### Table of band gap and formation energy for crystals of space group Cm

For 19 crystals of space group Cm, we calculated the band gap and formation energy with PBEsol, using Quantum ESPRESSO 7.5. The results are collected in the table below. The mean atomic mass is not produced by the calculations but is fixed by the formula.

| crystal | band gap (eV) | mean atomic mass (u) | formation energy (eV/atom) |
|---|---|---|---|
| NbVWSe8 | 0.000 | 87 | −0.1694 |
| SiSn | 0.000 | 73 | 0.1487 |
| Sb6Se5C5 | 0.000 | 74 | 0.7047 |
| Tl5BiSb4 | 0.000 | 172 | 0.1921 |
| AlGaIn4As6 | 0.000 | 84 | −0.2392 |
| In5BN6 | 0.000 | 56 | −0.0146 |
| Ti3CrCN3 | 0.000 | 31 | −1.3920 |
| Ge3SnTe4 | 0.242 | 106 | −0.1387 |
| AlIn4As3P2 | 0.291 | 77 | −0.2478 |
| InB5N6 | 0.599 | 21 | −0.8154 |
| Al3GaInSb5 | 0.616 | 87 | −0.1051 |
| AlGa3In2As3P3 | 0.677 | 65 | −0.3052 |
| Al2Ga2Se5S | 0.722 | 62 | −0.6471 |
| Zn4TeS3 | 0.812 | 61 | −0.6564 |
| TaNb2VO10 | 1.069 | 41 | −2.6232 |
| Ga7As3P4 | 1.137 | 60 | −0.3623 |
| ZrTiN2O | 1.218 | 37 | −2.1009 |
| ScAlGa3InN6 | 1.664 | 40 | −0.7795 |
| Mg6Te5Se | 2.178 | 72 | −0.8795 |

The formation energy ranges from −2.6232 eV/atom for TaNb2VO10 to 0.7047 eV/atom for Sb6Se5C5. On the whole, the mean atomic mass rises with the formation energy.

One departure concerns Sb6Se5C5 and Ge3SnTe4. With 0.7047 eV/atom, Sb6Se5C5 has a higher formation energy than Ge3SnTe4 with −0.1387 eV/atom, but its mean atomic mass is lower: 74 u compared with 106 u. The 3 crystals that contain antimony have a mean formation energy of 0.2639 eV/atom, compared with −0.7014 eV/atom for the rest.